Crystals that contain sulfur: calculated minimum optical phonon frequencies

Using PET-OMAD-S as implemented in UPET, we computed the minimum optical phonon frequencies of 7 crystals that contain sulfur. The table below summarizes these values. Unlike the other columns, the mean atomic mass comes from the formula rather than from the calculations.

| crystal | min. optical phonon at Γ (cm⁻¹) | mean atomic mass (u) |
|---|---|---|
| YGeSbS4 (I-4m2) | −119 | 58.8 |
| GaGeSbS4 (I-4m2) | −91 | 56.1 |
| SrZn4S5 (R-3m) | −84 | 50.9 |
| Nb3Au2TeS6 (P-62m) | −32 | 82.7 |
| KInTeS (Pmm2) | 13 | 78.4 |
| ZnPbS2 (P-4m2) | 47 | 84.2 |
| CuS (P4_2/mmc) | 117 | 47.8 |

Among these crystals, CuS has the highest minimum optical phonon frequency at 117 cm⁻¹, while YGeSbS4 has the lowest at −119 cm⁻¹. Across these crystals, knowing the minimum optical phonon frequency says little about the mean atomic mass.

The phonon frequencies are tabulated with imaginary modes given as negative numbers, so any negative value signals that the structure is unstable as it stands.